Results for point defects in crystals that contain iron: maximum atomic spin moment and density of states near the Fermi level

The following table holds calculated maximum atomic spin moment and density of states near the Fermi level for 12 point defects in crystals that contain iron. The calculations used PBEsol and were run in VASP 6.6.1.

```
crystal     crystal structure                                             defect  max. spin moment of an atom (μB)  DOS within 0.4 eV of the Fermi level (states/eV per atom)
MgHfFe2Re2                 Pm         Re vacancy (site 3 of 4), cell of 35 atoms                              1.46                                                      0.921
Fe                        bcc                   N interstitial, cell of 33 atoms                              2.24                                                      0.932
MnFeNi2                  Pmmm                         Cu-doped, cell of 32 atoms                              2.96                                                      0.987
Fe7Co4Ni3              P4/mmm                                           7.14% Zn                              2.73                                                      0.999
AlGaFe3                  R-3m                                             25% Cd                              1.97                                                      0.829
CaFe2As2               I4/mmm                Ca-on-Fe antisite, cell of 25 atoms                              0.67                                                      0.735
Mn2Fe2Co                 I4mm                         Pd-doped, cell of 25 atoms                              2.50                                                      1.204
Fe2Ni9Pt               P4/mmm                                           11.1% Cu                              2.80                                                      1.063
Fe2B                   I4/mcm                                           12.5% Ga                              1.82                                                      0.868
FeNi                   P4/mmm                         Mn-doped, cell of 32 atoms                              2.57                                                      0.866
TiFe                CsCl type                                             25% Co                              0.56                                                      0.617
ZnFe2HgSb4              P-3m1  Zn-on-Sb antisite (site 3 of 4), cell of 48 atoms                              1.29                                                      0.809
```

The density of states near the Fermi level and the maximum atomic spin moment mostly rise together: crystals with a higher density of states near the Fermi level usually show a larger maximum atomic spin moment. Compare Pd-doped Mn2Fe2Co and Cu-doped MnFeNi2: the first has the higher density of states near the Fermi level, 1.204 states/eV per atom against 0.987 states/eV per atom, but its maximum atomic spin moment is smaller, 2.50 μB against 2.96 μB. The Re vacancy in MgHfFe2Re2 and AlGaFe3 with 25% Cd form a second exception: the Re vacancy in MgHfFe2Re2 has the higher density of states near the Fermi level (0.921 states/eV per atom against 0.829 states/eV per atom), yet its maximum atomic spin moment is smaller (1.46 μB against 1.97 μB). Taking the 4 crystals that contain nickel as a group, their mean maximum atomic spin moment is 2.76 μB, against 1.56 μB for all others.